## A look at mean nearest-neighbour distance, density and formation energy in crystals that contain lithium

For 9 crystals that contain lithium, we calculated the mean nearest-neighbour distance, density and formation energy with PBE, using VASP 6.6.1, and gathered the results in the table. The mean atomic mass is not a calculated result. It follows directly from each crystal's formula.

| crystal | mean atomic mass (u) | mean nearest-neighbour distance (Å) | density (g/cm³) | formation energy (eV/atom) |
|---|---|---|---|---|
| LiSiPb (P6_3/mmc) | 80.74 | 2.9344 | 6.131 | 0.1454 |
| LiInSn (half-Heusler) | 80.16 | 2.9440 | 5.082 | -0.2242 |
| Li2TaNbO6 (C2/m) | 38.37 | 1.9818 | 5.077 | -2.6285 |
| Ca2LiBiO4 (P4/mmm) | 45.01 | 2.2457 | 4.959 | -1.7398 |
| LiPTe2 (R3m) | 73.28 | 2.6140 | 4.007 | -0.2104 |
| LiSbS2 (P4/mmm) | 48.21 | 2.6429 | 3.967 | -0.6226 |
| Li3Cd (Cu3Au type) | 33.31 | 2.9704 | 2.984 | -0.1743 |
| CaLiAlAs2 (Pmmm) | 44.77 | 2.6783 | 2.762 | -0.2663 |
| LiS (P-62m) | 19.50 | 2.3677 | 1.912 | -0.9158 |

No crystal in the table exceeds the formation energy of LiSiPb, at 0.1454 eV/atom, and none falls below that of Li2TaNbO6, at -2.6285 eV/atom. A larger mean nearest-neighbour distance mostly comes with a higher formation energy. Compare CaLiAlAs2 with LiPTe2. CaLiAlAs2 has a larger mean nearest-neighbour distance, 2.6783 Å against 2.6140 Å, and still its formation energy, at -0.2663 eV/atom, is lower than that of LiPTe2, at -0.2104 eV/atom.

Volumes from PBE tend to be a little larger than measured, which makes the densities come out slightly low.